Calculated mean nearest-neighbour distance, surface energy and work function for films with (100) faces

The table lists mean nearest-neighbour distance, surface energy and work function for 8 films with (100) faces. All values were calculated with optB88-vdW in CP2K.

```
crystal        crystal structure    film  mean nearest-neighbour distance (Å)  surface energy (J/m²)  work function (eV)
ZrSi(100)                   Pnma  10.4 Å                                 2.59                   2.47                3.06
HfSi(100)                   Pnma   6.9 Å                                 2.55                   2.58                3.12
Sr2Pb3(100)               P4/mbm   8.4 Å                                 3.30                   0.59                3.42
SrSi2(100)              I4_1/amd   6.6 Å                                 2.61                   0.94                3.75
SrPd2As2(100)             I4/mmm   4.4 Å                                 2.61                   0.81                4.19
PdSi(100)                   Pnma  11.1 Å                                 2.44                   1.72                4.88
AuSnAs(100)                   C2  13.3 Å                                 2.60                   0.53                5.02
NiCu5(100)                  C2/m   8.2 Å                                 2.52                   1.57                5.14
```

Of all crystals in the table, Sr2Pb3(100) has the largest mean nearest-neighbour distance, with 3.30 Å. PdSi(100) has the smallest, with 2.44 Å. As a rule, the surface energy is lower in crystals whose mean nearest-neighbour distance is larger. ZrSi(100) and NiCu5(100) are an example of an exception. Although the mean nearest-neighbour distance of ZrSi(100) is larger, at 2.59 Å against 2.52 Å, its surface energy is higher, at 2.47 J/m² against 1.57 J/m². Compare HfSi(100) with NiCu5(100). Their mean nearest-neighbour distance values, 2.55 Å and 2.52 Å, are nearly the same. Their surface energy values, 2.58 J/m² and 1.57 J/m², are clearly different.